## Calculated mean nearest-neighbour distance and band gap of crystals of space group Imm2

This table holds calculated mean nearest-neighbour distance and band gap for 13 crystals of space group Imm2. The method is r2SCAN, and the program is VASP. Mean atomic masses are fixed by the formulas and need no calculation.

| crystal | mean atomic mass (u) | mean nearest-neighbour distance (Å) | band gap (eV) |
|---|---|---|---|
| Al2GaBi3 | 125.1 | 2.7517 | 0.0 |
| TaReTe2S2 | 114.4 | 2.5090 | 0.0 |
| SiC3 | 16.0 | 1.6273 | 0.9 |
| HfWSi2O8 | 45.5 | 1.7972 | 0.6 |
| HfTi2TaO8 | 48.6 | 1.9824 | 0.0 |
| TiNbO4 | 34.1 | 1.8962 | 0.0 |
| Mg2Zn2CdO5 | 37.2 | 1.9890 | 1.6 |
| In2Sb2Te3Se3 | 109.3 | 2.9065 | 0.0 |
| Hg5SeS4 | 121.0 | 2.5754 | 0.0 |
| Hf2Nb3C2N3 | 70.2 | 2.2229 | 0.0 |
| Ta3WN4 | 97.8 | 2.2115 | 0.0 |
| Mg2PbTe2Se | 98.3 | 2.7610 | 1.6 |
| Zn2CdHg2S5 | 80.5 | 2.4146 | 1.0 |

- The largest mean nearest-neighbour distance belongs to In2Sb2Te3Se3 (2.9065 Å), the smallest to SiC3 (1.6273 Å).
- A larger mean nearest-neighbour distance tends to go with a higher mean atomic mass.
- Against this tendency, the mean nearest-neighbour distance of In2Sb2Te3Se3 exceeds that of Al2GaBi3 (2.9065 Å against 2.7517 Å), while its mean atomic mass is lower: 109.3 u against 125.1 u.